# Calculated maximum gap near the Fermi level, maximum atomic spin moment, distance to the site's neighbours and change in volume per atom of point defects in crystals that contain silicon

We report the maximum gap near the Fermi level, maximum atomic spin moment, distance to the site's neighbours and change in volume per atom of 6 point defects in crystals that contain silicon, calculated at the r2SCAN level with VASP 6.6.1.

| crystal | crystal structure | defect | max. gap near the Fermi level (eV) | max. spin moment of an atom (μB) | mean distance to neighbours (Å) | change in volume (%) |
|---|---|---|---|---|---|---|
| SiGe2Sn3N8 | Pm | 11.1% V | 1.3 | 0.944 | 1.859 | -1.342 |
| Si3Ge2SnN8 | C2 | In-doped, cell of 28 atoms | 1.9 | 0.397 | 2.095 | 4.695 |
| SiCO4 | I4_1md | 25% Ga | 2.6 | 0.285 | 1.740 | 0.031 |
| NaSi2N3 | Cmc2_1 | 16.7% Cd | 2.7 | 0.318 | 2.597 | 1.270 |
| SnSiO4 | P-42_1m | In-doped, cell of 24 atoms | 2.7 | 0.156 | 2.107 | 1.082 |
| Si3N4 | Fd-3m | 3.12% C | 3.0 | 0.282 | 1.890 | 0.614 |

Of the crystals considered, In-doped Si3Ge2SnN8 has the largest change in volume per atom, at 4.695 %, whereas SiGe2Sn3N8 with 11.1% V has the smallest, at -1.342 %. A larger change in volume per atom is, for the most part, accompanied by a larger distance to the site's neighbours. One exception is In-doped Si3Ge2SnN8 relative to NaSi2N3 with 16.7% Cd. The change in volume per atom is 4.695 % for In-doped Si3Ge2SnN8 and 1.270 % for NaSi2N3 with 16.7% Cd, but the distance to the site's neighbours of In-doped Si3Ge2SnN8, 2.095 Å, is smaller than the 2.597 Å of NaSi2N3 with 16.7% Cd.